We calculated the outward shift of the neighbours and defect formation energy of 8 point defects in crystals that contain selenium with MACE-MPA-0+D3(BJ), using MACE, and collected the results in the table below.

```json
[
  {"crystal": "HfSn2Se6", "crystal structure": "C2/m", "defect": "Hf-on-Sn antisite, cell of 27 atoms", "mean outward shift of neighbours (Å)": -0.036, "defect formation energy (eV)": -2.8},
  {"crystal": "SnSeS", "crystal structure": "P3m1", "defect": "Sn-on-S antisite (site 1 of 2), cell of 24 atoms", "mean outward shift of neighbours (Å)": -0.035, "defect formation energy (eV)": 1.3},
  {"crystal": "BiSe", "crystal structure": "P-3m1", "defect": "Bi-on-Se antisite (site 3 of 3), cell of 36 atoms", "mean outward shift of neighbours (Å)": 0.022, "defect formation energy (eV)": 0.1},
  {"crystal": "Sb2TeSe2", "crystal structure": "R3m", "defect": "Se vacancy (3-fold site), +3% biaxial strain in the (0001) plane, cell of 34 atoms", "mean outward shift of neighbours (Å)": 0.033, "defect formation energy (eV)": 1.3},
  {"crystal": "W3MoSe8", "crystal structure": "P-6m2", "defect": "Se vacancy (site 2 of 4), cell of 35 atoms", "mean outward shift of neighbours (Å)": 0.047, "defect formation energy (eV)": 3.1},
  {"crystal": "Mo2TeSeS2", "crystal structure": "P3m1", "defect": "S-on-Mo antisite (next to 3 S and 3 Se), cell of 24 atoms", "mean outward shift of neighbours (Å)": 0.079, "defect formation energy (eV)": 4.7},
  {"crystal": "ZrSnSe2S2", "crystal structure": "P3m1", "defect": "Sn vacancy, cell of 23 atoms", "mean outward shift of neighbours (Å)": 0.098, "defect formation energy (eV)": 3.0},
  {"crystal": "W4Se5S3", "crystal structure": "P3m1", "defect": "Se-on-W antisite (site 3 of 4), cell of 36 atoms", "mean outward shift of neighbours (Å)": 0.118, "defect formation energy (eV)": 4.2}
]
```

The largest outward shift of the neighbours in the table was found for the Se-on-W antisite in W4Se5S3, at 0.118 Å, and the smallest for the Hf-on-Sn antisite in HfSn2Se6, at -0.036 Å. In general, a higher defect formation energy went together with a larger outward shift of the neighbours, although not in every case. One deviation concerned the Sn-on-S antisite in SnSeS and the Bi-on-Se antisite in BiSe. Although the Sn-on-S antisite in SnSeS had the higher defect formation energy, with 1.3 eV against 0.1 eV, its outward shift of the neighbours (-0.035 Å) was smaller than that of the Bi-on-Se antisite in BiSe (0.022 Å).